# Crystals of space group Cm that contain oxygen: minimum direct gap, effective hole mass and formation energy

For 8 crystals of space group Cm that contain oxygen, the minimum direct gap, effective hole mass and formation energy were computed with PBEsol, using the unnamed code. The results are given in the table.

| crystal | minimum direct gap (eV) | hole mass (mₑ) | formation energy (eV/atom) |
|---|---|---|---|
| Sc2SiSnO7 | 4.1 | 2.119 | -2.8312 |
| ZrHfGe2O8 | 4.0 | 2.577 | -2.5484 |
| LuScTa2O8 | 3.8 | 2.678 | -3.1632 |
| Mg5ZnO6 | 2.9 | 2.512 | -2.4895 |
| ZrTiPb2O6 | 2.7 | 0.521 | -2.4476 |
| TaVAl2O8 | 2.3 | 3.203 | -2.8160 |
| TaVMoO8 | 1.5 | 2.315 | -2.3538 |
| AlIn3O6 | 1.2 | 1.515 | -1.8591 |

The formation energy and the minimum direct gap tend to move in opposite directions here: a higher formation energy usually comes with a smaller minimum direct gap. Compare Mg5ZnO6 with TaVAl2O8. Although Mg5ZnO6 has the higher formation energy (-2.4895 eV/atom versus -2.8160 eV/atom), its minimum direct gap of 2.9 eV is larger than the 2.3 eV of TaVAl2O8. Sc2SiSnO7 and TaVAl2O8 have nearly the same formation energy (-2.8312 eV/atom and -2.8160 eV/atom) but clearly different minimum direct gaps: 4.1 eV and 2.3 eV. The minimum direct gap is largest for Sc2SiSnO7 (4.1 eV) and smallest for AlIn3O6 (1.2 eV).